**Point defects in crystals that contain strontium: maximum atomic spin moment and gap between filled and empty levels**

The values below are calculated, not measured. They give the maximum atomic spin moment and gap between filled and empty levels of 9 point defects in crystals that contain strontium, from HSE06@PBE runs in GPAW 26.7.0. Before these calculations, all structures had been relaxed with r2SCAN.

| crystal | crystal structure | defect | max. spin moment of an atom (μB) | gap between filled and empty levels (eV) |
|---|---|---|---|---|
| CsSrCl3 | Cmcm | Cl vacancy (5-fold site), cell of 29 atoms | 0.0 | 0.89 |
| SrSnB2O6 | R-3 | Bi-doped, cell of 40 atoms | 0.2 | 0.98 |
| SrMg2N2 | P4mm | C-doped, cell of 40 atoms | 0.2 | 1.35 |
| SrWO4 | I4_1/a | P-doped, cell of 24 atoms | 0.3 | 1.37 |
| Ba2SrWO6 | R-3 | W-on-Ba antisite, cell of 30 atoms | 1.2 | 1.43 |
| SrHfO3 | Cmcm | 4.17% N | 0.2 | 2.08 |
| BaSrO2 | P-6m2 | N-doped, cell of 36 atoms | 0.3 | 2.17 |
| Sr3P2O8 | R-3m | 12.5% F | 0.3 | 2.28 |
| SrClF | P4/nmm | 25% O | 0.4 | 2.62 |

SrClF with 25% O has the largest gap between filled and empty levels in the table, 2.62 eV. The Cl vacancy in CsSrCl3 has the smallest, 0.89 eV. The table shows a trend. When the maximum atomic spin moment is larger, the gap between filled and empty levels is mostly larger too. Compare the W-on-Ba antisite in Ba2SrWO6 and Sr3P2O8 with 12.5% F: maximum atomic spin moment 1.2 μB and 0.3 μB, gap between filled and empty levels 1.43 eV and 2.28 eV. Here the crystal with the larger maximum atomic spin moment has the smaller gap between filled and empty levels, against the trend.